# Values of bulk modulus, longitudinal speed of sound, shear modulus and maximum zone-centre phonon frequency without LO shift in crystals of three elements

Calculations with PET-OMat-S in UPET supplied the bulk modulus, longitudinal speed of sound, shear modulus and maximum zone-centre phonon frequency without LO shift of the 14 crystals of three elements shown in the table.

```
crystal,bulk modulus (GPa),longitudinal speed of sound (km/s),shear modulus (GPa),"max. phonon at Γ, no LO shift (cm⁻¹)"
Zn3Ga2Ag3 (Pmm2),71.3,3.461,20.39,170
Ni2AuSn (Cmcm),143.8,3.938,32.93,222
Al5CoNi (R3m),107.4,5.990,33.82,343
SiGe2Sn (P-4m2),54.7,4.637,34.99,349
NiRu3Si8 (Cmmm),161.8,6.395,46.43,355
Si5Ge6Sn (Pmm2),66.5,5.566,46.98,393
TaNbS8 (P422),63.1,5.286,51.69,386
Co5PtSi3 (Amm2),185.7,5.596,67.62,466
CoNi2Cu (I-4m2),184.2,5.636,77.06,278
FePdRh2 (P4mm),170.1,5.111,86.33,231
CuIrMo2 (Pmm2),239.8,5.288,89.82,238
NbRuN2 (P2/m),257.6,6.530,90.50,538
Al2NiRu (P4/mmm),170.4,6.596,96.65,379
TiTa7C8 (Pmmm),312.2,6.465,178.61,646
```

- On the whole, the longitudinal speed of sound increases with the maximum zone-centre phonon frequency without LO shift, though the trend admits exceptions.
- Take TaNbS8 and Al5CoNi. The maximum zone-centre phonon frequency without LO shift of TaNbS8 is higher, 386 cm⁻¹ against 343 cm⁻¹, but its longitudinal speed of sound, 5.286 km/s, is lower than that of Al5CoNi, 5.990 km/s.
- The maximum zone-centre phonon frequency without LO shift hardly distinguishes TaNbS8 from Al2NiRu, at 386 cm⁻¹ and 379 cm⁻¹, whereas the longitudinal speed of sound differs clearly: 5.286 km/s against 6.596 km/s.
- Of all entries, the highest longitudinal speed of sound belongs to Al2NiRu (6.596 km/s) and the lowest longitudinal speed of sound to Zn3Ga2Ag3 (3.461 km/s).